Surface energy and minimum direct gap computed for films that contain sulfur

For 8 films that contain sulfur, the surface energy and minimum direct gap were calculated at the PBEsol level using VASP. The results are collected in the following table.

```
crystal            crystal structure    film  surface energy (J/m²)  minimum direct gap (eV)
La2SO2(10-11)                  P-3m1  12.4 Å                   0.61                    2.905
Sr2SO(11-20)                    R-3m   3.9 Å                   0.59                    2.425
Li2S(110)               antifluorite  22.1 Å                   0.58                    3.311
ScBS3(100)                     I-4m2   3.4 Å                   0.50                    1.167
ZnS(11-20)                    P6_3mc   9.5 Å                   0.50                    2.558
Zn2SeS(010)                       Cm   9.7 Å                   0.45                    2.081
CdHgTeS(11-20)                   R3m   6.6 Å                   0.23                    0.993
Hg5Te2Se2S(11-20)                R3m   4.4 Å                   0.13                    1.199
```

The surface energy is highest for La2SO2(10-11) and lowest for Hg5Te2Se2S(11-20), at 0.61 J/m² and 0.13 J/m² respectively. As a rule, though not without exception, a crystal with a higher surface energy also has a larger minimum direct gap. Compare ScBS3(100) and Zn2SeS(010): the surface energy is 0.50 J/m² for ScBS3(100) and 0.45 J/m² for Zn2SeS(010), so ScBS3(100) has the higher surface energy. Its minimum direct gap, however, is smaller: 1.167 eV against 2.081 eV.